We calculated density and mean nearest-neighbour distance for 6 crystals of space group R3m. The runs used PET-MAD-S 1.6 in UPET. Results are in the table. Note on the mass column: it is taken from the formula and was not calculated.

| crystal | density (g/cm³) | mean atomic mass (u) | mean nearest-neighbour distance (Å) |
|---|---|---|---|
| GaCdSbTe | 5.595 | 107.9 | 2.713 |
| NiAgAsCl | 6.340 | 69.2 | 2.424 |
| Li4CuAgBi2 | 7.016 | 77.1 | 2.831 |
| ZrTaSiC | 8.672 | 78.1 | 2.348 |
| Hf3Ga2PC4 | 9.780 | 75.4 | 2.261 |
| CoPtSeO | 10.628 | 87.2 | 2.063 |

The mean nearest-neighbour distance of Li4CuAgBi2 is the largest in the set (2.831 Å). The mean nearest-neighbour distance of CoPtSeO is the smallest (2.063 Å). Sorting by density roughly reverses the order by mean nearest-neighbour distance. A higher density mostly means a smaller mean nearest-neighbour distance. An exception: Li4CuAgBi2 has a higher density than GaCdSbTe (7.016 g/cm³, 5.595 g/cm³), but a larger mean nearest-neighbour distance (2.831 Å, 2.713 Å).

These calculations do not show whether all of these crystals can be made. Some exist only on paper.